### Calculated density and band gap of crystals that contain hydrogen

The values of density and band gap in this table are calculated, not measured. They come from PBE runs in VASP 6.6.1 for 13 crystals that contain hydrogen. Unlike the other columns, the mean atomic mass follows directly from the formula.

```
crystal            density (g/cm³)  band gap (eV)  mean atomic mass (u)
LaH3O3 (P6_3/m)              4.335          3.656                    27
Na2H2SO (Pm)                 1.759          2.913                    16
LiAg3Pd2H4 (Amm2)            7.965          0.000                    55
Mg5Ge3H (I4/mcm)             3.504          0.000                    38
ZrGeH2 (Pmm2)                5.329          0.000                    41
AlH2F (P4/mmm)               1.874          2.012                    12
LiAgPtH2 (C2/c)              9.151          0.000                    62
LiHF2 (R-3m)                 2.171          8.076                    11
Mg2FeH6 (Fm-3m)              2.810          1.856                    12
KCuH2O2 (Amm2)               3.014          0.000                    23
HfTeH2O6 (R-3)               7.211          2.612                    40
V2H (I4_1/amd)               5.904          0.000                    34
Hf4H7O (P-43m)              11.128          0.000                    61
```

Of all entries, Hf4H7O shows the highest density (11.128 g/cm³). The lowest density belongs to Na2H2SO (1.759 g/cm³). Crystals with a higher density mostly have a higher mean atomic mass as well. The tendency has exceptions. Compare LiHF2 with Na2H2SO. The density of LiHF2 is higher, at 2.171 g/cm³ versus 1.759 g/cm³. Its mean atomic mass, at 11 u versus 16 u, is lower all the same. More room per atom explains why Na2H2SO is less dense than LiHF2. The volume per atom is 15.111 Å³ for Na2H2SO and 8.787 Å³ for LiHF2. This difference outweighs the heavier atoms of Na2H2SO. Density depends on nothing but these two quantities.